In the unnamed code, with PBEsol, the basal-plane product of resistivity and mean free path and mean nearest-neighbour distance were calculated for 13 crystals of space group P3m1, and the table reports the results.

```
crystal    basal-plane product of resistivity and mean free path (×10⁻¹⁶ Ω m²)  mean nearest-neighbour distance (Å)
CuAgRhIr                                                                   6.8                                2.644
AlNiRh                                                                     7.3                                2.464
In2CuAg                                                                    8.6                                2.719
Al2CuAu                                                                   10.3                                2.598
TaNbN                                                                     10.7                                2.152
ZrWSi                                                                     12.0                                2.539
NbWSiC                                                                    12.4                                2.299
Ta2VWC2                                                                   13.0                                2.111
Ti2Ta2CN                                                                  15.4                                2.121
WSiC2                                                                     17.0                                1.929
AlGa2AsN2                                                                 25.5                                2.010
Ga3AsN2                                                                   33.4                                2.028
Ga3PN2                                                                    54.6                                2.011
```

Among these crystals, In2CuAg has the largest mean nearest-neighbour distance, at 2.719 Å, while WSiC2 has the smallest, at 1.929 Å. Taken over the whole table, a smaller basal-plane product of resistivity and mean free path is mostly found together with a larger mean nearest-neighbour distance. The tendency does not hold for Al2CuAu and AlNiRh. Of the two, Al2CuAu has the larger mean nearest-neighbour distance (2.598 Å against 2.464 Å), while its basal-plane product of resistivity and mean free path is larger: 10.3 ×10⁻¹⁶ Ω m² against 7.3 ×10⁻¹⁶ Ω m².